Listed below are 7 crystals that contain niobium together with their density of states near the Fermi level and net spin moment per atom, as calculated with AM05 in VASP 6.6.1. These calculations start from structures previously relaxed with PBE. The mean atomic mass is not a result of the calculations. It follows directly from the chemical formula.

\begin{tabular}{lrrrr}
\hline
crystal & structure & DOS within 0.2 eV of the Fermi level (states/eV per atom) & net moment per atom (μB) & mean atomic mass (u) \\
\hline
CaNbFePbO6 & F-43m & 0.201 & 0.481 & 49.20 \\
SrCaNbFeO6 & F-43m & 0.246 & 0.465 & 37.24 \\
ZrNbCrN3 & I4mm & 0.384 & 0.385 & 46.36 \\
NbRuO4 & Cmmm & 0.642 & 0.144 & 43.00 \\
NbRuO4 & I-4m2 & 0.660 & 0.098 & 43.00 \\
TiNbCN & P3m1 & 0.761 & 0.000 & 41.70 \\
NbVC2 & P-6m2 & 0.888 & 0.125 & 41.97 \\
\hline
\end{tabular}

As a rule, crystals with a higher density of states near the Fermi level tend to have a smaller net spin moment per atom, though the tendency is not strict. One exception is NbVC2: its density of states near the Fermi level of 0.888 states/eV per atom is higher than that of NbRuO4 (I-4m2) (0.660 states/eV per atom), but its net spin moment per atom, 0.125 μB, is larger than the 0.098 μB of NbRuO4 (I-4m2). In this set, no crystal exceeds CaNbFePbO6 in net spin moment per atom (0.481 μB), and none falls below TiNbCN (0.000 μB). Whether every crystal listed here can be made is not something these calculations can answer, and some are known only on paper.